# Densities of crystals of space group C2/m

For 11 crystals of space group C2/m, the densities were calculated with PBE using the unnamed plane-wave code, and the results are collected in the table below. Unlike the other columns, the mean atomic mass is taken from the formula rather than from the calculations.

| crystal | density (g/cm³) | mean atomic mass (u) |
|---|---|---|
| Ir | 21.11 | 192.2 |
| Ta2H3 | 13.89 | 73.0 |
| ZrHf2C3 | 10.53 | 80.7 |
| Mo2H | 9.44 | 64.3 |
| MoTe2 | 7.00 | 117.0 |
| TaAl2O5 | 5.84 | 39.4 |
| Ga5As3N2 | 5.71 | 60.1 |
| TaH4 | 4.67 | 37.0 |
| NaTe2 | 4.57 | 92.7 |
| Si4Se3 | 4.21 | 49.9 |
| P | 1.49 | 31.0 |

As a rule, though not without exceptions, the crystals with a higher mean atomic mass are also those with a higher density. MoTe2 and Ta2H3 illustrate an exception: the mean atomic mass of MoTe2 (117.0 u) is higher than that of Ta2H3 (73.0 u), but the density of MoTe2 (7.00 g/cm³) is lower than that of Ta2H3 (13.89 g/cm³). Despite its heavier atoms, MoTe2 is less dense than Ta2H3, since its volume per atom of 27.8 Å³ exceeds the 8.7 Å³ of Ta2H3 by enough to outweigh the difference in mass. Of the crystals listed, Ir has the highest density, at 21.11 g/cm³, and P the lowest density, at 1.49 g/cm³.